## Ionisation energy, electron affinity and minimum direct gap of films that contain sulfur

For 14 films that contain sulfur, the ionisation energy, electron affinity and minimum direct gap were calculated with PBEsol in CP2K 2026.2 and collected in the table below. The crystal structures had been relaxed with r2SCAN before these calculations.

```
crystal             crystal structure    film  ionisation energy (eV)  electron affinity (eV)  minimum direct gap (eV)
CuAgS(010)                       Pnma   5.9 Å                    5.35                     3.9                     1.73
RuS2(001)                        Pa-3  11.2 Å                    5.14                     4.3                     0.99
Cd2SeS(11-20)                    R-3m   3.9 Å                    5.28                     4.3                     1.03
OsS2(001)                        Pa-3  11.2 Å                    4.76                     4.3                     0.46
Zn4SeS3(11-20)                   P3m1   5.7 Å                    6.16                     3.6                     2.58
Ga4CdBi4S(010)                    R3m   8.9 Å                    4.33                     3.8                     0.60
MgZn4S5(11-20)                    R3m   3.9 Å                    6.33                     3.3                     3.05
TiSnS4(110)                      Imma   7.5 Å                    6.30                     5.7                     0.61
Ba2Li2CS(11-20)                 P-6m2   8.3 Å                    2.26                     2.1                     0.19
KLuS2(11-20)                     R-3m   4.0 Å                    5.29                     2.4                     2.88
ZnCd2Hg3Te3S3(010)                 Cm  19.5 Å                    5.12                     5.0                     0.15
Zn3TeSeS(100)                    Imm2   4.0 Å                    5.21                     3.3                     1.88
Zn3SeS2(11-20)                   P3m1   3.9 Å                    6.04                     3.3                     2.71
Ca2SF2(10-11)                   P-3m1   9.0 Å                    2.28                     1.0                     1.24
```

Where the ionisation energy was higher, the minimum direct gap was mostly larger too. Not every pair followed it. TiSnS4(110) had a higher ionisation energy than Zn3TeSeS(100) (6.30 eV against 5.21 eV), but a minimum direct gap of 0.61 eV, which was smaller than the 1.88 eV of Zn3TeSeS(100). Although MgZn4S5(11-20) and TiSnS4(110) were close in ionisation energy, at 6.33 eV and 6.30 eV, their minimum direct gaps of 3.05 eV and 0.61 eV were clearly apart. The minimum direct gap was largest for MgZn4S5(11-20) and smallest for ZnCd2Hg3Te3S3(010), with values of 3.05 eV and 0.15 eV.